For 10 crystals that contain silicon, the table gives the density, shear modulus, transverse speed of sound and volume per atom. These are calculated values, obtained with GFN1-xTB in tblite.

```
crystal,structure,density (g/cm³),shear modulus (GPa),transverse speed of sound (km/s),volume per atom (Å³)
Si3Ge2Sn,Cm,4.00,35.4,3.0,24.11
SiGe,rock salt,4.55,42.3,3.0,18.37
Si6GeSn5,P3m1,4.36,19.3,2.1,26.49
SiC,I2_12_12_1,2.88,85.5,5.4,11.56
Si5GeSn2,Cm,3.85,30.7,2.8,24.30
Si5Sn,P2_1/m,3.07,38.9,3.6,23.34
Si3Ge5Sn2C10,C2,5.49,107.5,4.4,12.18
Si2Ge4SnPb,Cm,5.33,28.5,2.3,26.19
Si3PbC4,Cm,5.62,106.0,4.3,12.54
Si6GeSn,Cm,3.21,39.5,3.5,23.30
```

As a rule of thumb, a higher transverse speed of sound goes with a smaller volume per atom in this table, with some exceptions. Si5Sn and SiGe go against the tendency. Although the transverse speed of sound of Si5Sn is higher (3.6 km/s versus 3.0 km/s), its volume per atom is larger than that of SiGe (23.34 Å³ versus 18.37 Å³).

Of all the crystals in the table, SiC has the highest transverse speed of sound, 5.4 km/s, and Si6GeSn5 the lowest, 2.1 km/s. If we take the 3 crystals that contain carbon, their transverse speed of sound averages 4.7 km/s. For the rest of the table the average is 2.9 km/s.